**Computed mean nearest-neighbour distance, maximum atomic spin moment, work function and band gap of films that contain tellurium**

For 6 films that contain tellurium, the table gives the mean nearest-neighbour distance, maximum atomic spin moment, work function and band gap that VASP yields at the LDA level.

```
crystal        crystal structure                    film  mean nearest-neighbour distance (Å)  max. spin moment of an atom (μB)  work function (eV)  band gap (eV)
SmTe(10-10)            NiAs type                   3.8 Å                               3.0661                              5.62                3.63           0.00
MnTe(11-20)            NiAs type                   6.1 Å                               2.5365                              2.61                4.63           0.00
CeTe(110)                      –  8 Å, Ce at the surface                               3.1918                              1.11                3.10           0.00
La2CeTe3(110)                  –  8 Å, La at the surface                               3.2246                              0.97                2.91           0.00
CeBi2Te3(110)                  –  8 Å, Bi at the surface                               3.1913                              0.52                4.42           0.00
Cr3Te(110)                 Fm-3m                   4.2 Å                               2.2018                              0.00                4.39           0.00
```

The table places La2CeTe3(110) at the top in mean nearest-neighbour distance, with 3.2246 Å, and Cr3Te(110) at the bottom, with 2.2018 Å. A larger mean nearest-neighbour distance tends to go with a smaller work function in this set. MnTe(11-20) and Cr3Te(110) run against this tendency: MnTe(11-20) has the larger mean nearest-neighbour distance of the two (2.5365 Å against 2.2018 Å), yet its work function, 4.63 eV, is larger than that of Cr3Te(110), 4.39 eV. Compare La2CeTe3(110) and CeBi2Te3(110): the mean nearest-neighbour distance is almost equal (3.2246 Å, 3.1913 Å), whereas the work function differs clearly (2.91 eV, 4.42 eV).